**Crystals of space group Cm that contain carbon: mean nearest-neighbour distances**

Calculations with r2SCAN in VASP 6.6.1 supplied the mean nearest-neighbour distances for the 18 crystals of space group Cm that contain carbon listed here. Unlike the other columns, the mean atomic mass was not calculated but derived from each formula.

```
crystal        mean nearest-neighbour distance (Å)  mean atomic mass (u)
WSiC2                                       1.9097                    59
Si3C                                        1.9590                    24
Si5Sn2C3                                    2.0197                    41
Si5SnC2                                     2.0427                    35
Si2SnC                                      2.0776                    47
Ti5NbC3N3                                   2.1170                    34
Si7Ge3C2                                    2.1318                    37
Si3Ge2Sn3PbC3                               2.1351                    69
Si7Sn3C2                                    2.1484                    48
TaNb5CN2                                    2.1647                    76
NbW4MoC6                                    2.1865                    83
Ta2W4C5N                                    2.1953                    98
Si3Sn5C2                                    2.2263                    70
TaNb2CO2                                    2.2315                    68
Hf8C3N3                                     2.2382                   108
Hf4TaNb2C7                                  2.2582                    83
Ge11C                                       2.3010                    68
Ge3SnPb3C                                   2.4385                   121
```

Among these crystals, Ge3SnPb3C has the largest mean nearest-neighbour distance, at 2.4385 Å, and WSiC2 the smallest, at 1.9097 Å. As a rule, though not without exceptions, the mean nearest-neighbour distance rises with the mean atomic mass. The trend fails for WSiC2 against Ti5NbC3N3: WSiC2 leads in mean atomic mass (59 u against 34 u), but its mean nearest-neighbour distance is smaller (1.9097 Å against 2.1170 Å).